### A comparison of distance to the site's neighbours and change in volume per atom across point defects in crystals that contain tin

For this report I calculated the distance to the site's neighbours and change in volume per atom of 7 point defects in crystals that contain tin, using PBEsol in VASP 6.6.1, and the results are gathered in the table below.

| crystal | crystal structure | defect | mean distance to neighbours (Å) | change in volume (%) |
|---|---|---|---|---|
| Ba2Sn | Pnma | Cd-doped, cell of 24 atoms | 3.705 | −1.1 |
| Ta3Sn | Pm-3n | 16.7% Hf | 3.086 | 2.2 |
| Cu3Ag3Sn2 | Pm | 8.33% Cd | 2.935 | 1.0 |
| Si7Sn | R3m | 14.3% Al | 2.513 | 2.9 |
| SiGeSn2O8 | I-4 | 12.5% Cl | 2.457 | 37.9 |
| Si4Ge9Sn3 | P3m1 | 25% B | 2.294 | −5.1 |
| ZnSnN2 | R3m | Ga-doped, cell of 28 atoms | 1.974 | 0.3 |

The change in volume per atom ranges from −5.1 % for Si4Ge9Sn3 with 25% B up to 37.9 % for SiGeSn2O8 with 12.5% Cl. No clear trend links the change in volume per atom to the distance to the site's neighbours in this set of results.